## Density, band gap and volume per atom of crystals with the half-Heusler structure

Below, the density, band gap and volume per atom of 6 crystals with the half-Heusler structure are shown. These values were obtained from optB88-vdW calculations in SIESTA. The mean atomic mass is not a result of the calculations. It follows from the formula.

```
crystal  density (g/cm³)  band gap (eV)  volume per atom (Å³)  mean atomic mass (u)
NbRuAs               8.3           0.38                17.925                  89.6
ScRhSe               6.5           0.00                19.172                  75.6
TiIrSb              10.1           0.86                19.787                 120.6
NbRuSb               8.7           0.37                20.035                 105.2
NbRuBi              10.5           0.42                21.180                 134.3
LuAuSn              11.0           0.00                24.593                 163.5
```

Of all entries, the volume per atom of LuAuSn is largest (24.593 Å³). That of NbRuAs is smallest (17.925 Å³). A tendency is seen between mean atomic mass and volume per atom. Where the mean atomic mass is higher, the volume per atom is mostly larger too. One exception is NbRuAs compared with ScRhSe: NbRuAs has the higher mean atomic mass of the two (89.6 u against 75.6 u), yet its volume per atom is smaller (17.925 Å³ against 19.172 Å³).